Calculations with SCAN in GPAW provide the minimum direct gap, ionisation energy and electron affinity of the 13 films that contain arsenic shown in the table below. Relaxation of the crystal structures was carried out in advance with PBE.

```
crystal           crystal structure                     film  minimum direct gap (eV)  ionisation energy (eV)  electron affinity (eV)
In3SbAs2(110)                     –  13 Å, Sb at the surface                    0.369                     4.7                    4.29
Ga2AsP(100)                    C2/m                   13.1 Å                    0.345                     4.8                    4.44
InAs(110)                         –  13 Å, As at the surface                    0.661                     5.1                    4.39
GaAs(110)               zinc blende                   12.2 Å                    1.119                     5.1                    4.02
Ga3AsP2(010)                   Imm2                   17.8 Å                    1.563                     5.4                    4.16
AlGa2As2P(11-20)               P3m1                   10.0 Å                    1.485                     5.4                    4.30
Al2GaAs2P(010)                 Imm2                   18.0 Å                    1.907                     5.5                    4.20
AlAs(110)               zinc blende                   18.2 Å                    1.821                     5.6                    4.34
AlGa2As3(11-20)                P3m1                    4.1 Å                    2.052                     5.6                    3.66
Al6As5P(10-10)                 P31m                   18.1 Å                    1.955                     5.6                    3.79
Al2Ga3As5(100)                 Imm2                    4.1 Å                    1.972                     5.6                    3.67
Ga3AlAs4(010)                    Cm                    4.1 Å                    2.089                     5.8                    3.72
Al3GaAs3P(010)                   Cm                    4.0 Å                    2.385                     5.9                    3.69
```

In general, the ionisation energy increases with the minimum direct gap, although the correspondence is not strict. One departure concerns In3SbAs2(110) and Ga2AsP(100). With a minimum direct gap of 0.369 eV, In3SbAs2(110) exceeds Ga2AsP(100) (0.345 eV), while its ionisation energy, at 4.7 eV, is lower than that of Ga2AsP(100), at 4.8 eV. The ionisation energy is highest for Al3GaAs3P(010), at 5.9 eV, and lowest for In3SbAs2(110), at 4.7 eV.